A table of defect formation energy, maximum shift of a host atom and outward shift of the neighbours for point defects in crystals that contain selenium

The table below lists the defect formation energy, maximum shift of a host atom and outward shift of the neighbours of 10 point defects in crystals that contain selenium. All values were calculated with SevenNet-0 using SevenNet.

| crystal | crystal structure | defect | defect formation energy (eV) | max. shift of a host atom (Å) | mean outward shift of neighbours (Å) |
|---|---|---|---|---|---|
| ZrHfSnSe6 | – | Hf-on-Zr antisite, sheet, cell of 36 atoms | -0.050 | 0.03 | -0.03 |
| Ca4Te3Se | Pm-3m | Te-on-Ca antisite (next to 6 Te), cell of 32 atoms | 3.864 | 0.03 | -0.03 |
| TiSn3SeS7 | – | Se-on-S antisite (site 3 of 5), sheet, cell of 36 atoms | 0.077 | 0.05 | -0.02 |
| SrMgSe2 | R-3m | Se vacancy, −1.5% biaxial strain in the (0001) plane, cell of 27 atoms | 2.330 | 0.28 | 0.19 |
| ZnCd4Te4Se | I-4m2 | Te-on-Cd antisite (next to 2 Se and 2 Te), cell of 30 atoms | 1.548 | 0.31 | 0.11 |
| Cd3Hg3Te4Se2 | P3m1 | Hg vacancy (site 3 of 3), cell of 35 atoms | 0.982 | 0.34 | -0.32 |
| ZnHgTeSe | Pmm2 | Te vacancy, +0.5% biaxial strain in the (100) plane, cell of 31 atoms | 1.230 | 0.79 | -0.09 |
| In4TeSeS2 | – | In vacancy (next to 1 In, 1 S and 2 Te), sheet, cell of 31 atoms | 1.284 | 1.13 | -0.64 |
| CaSeO4 | I4_1/a | Se vacancy, cell of 23 atoms | 5.594 | 1.29 | -0.39 |
| Hg6Te3Se2S | P3m1 | Se vacancy (site 2 of 2), cell of 35 atoms | 0.894 | 2.47 | -0.19 |

The 3 crystals that contain sulfur have a mean maximum shift of a host atom of 1.22 Å, while the others average 0.44 Å. Crystals with a larger maximum shift of a host atom tend to have a smaller outward shift of the neighbours. We should not read too much into this tendency. For the Se vacancy in SrMgSe2 the maximum shift of a host atom is 0.28 Å and for the Hf-on-Zr antisite in ZrHfSnSe6 it is 0.03 Å, so the Se vacancy in SrMgSe2 has the larger maximum shift of a host atom. Its outward shift of the neighbours, however, is larger, at 0.19 Å against -0.03 Å. The tendency does not hold for the Te-on-Cd antisite in ZnCd4Te4Se and the Te-on-Ca antisite in Ca4Te3Se either. Of the two, the Te-on-Cd antisite in ZnCd4Te4Se has the larger maximum shift of a host atom, 0.31 Å against 0.03 Å for the Te-on-Ca antisite in Ca4Te3Se, while its outward shift of the neighbours, 0.11 Å, is larger than the -0.03 Å found for the Te-on-Ca antisite in Ca4Te3Se.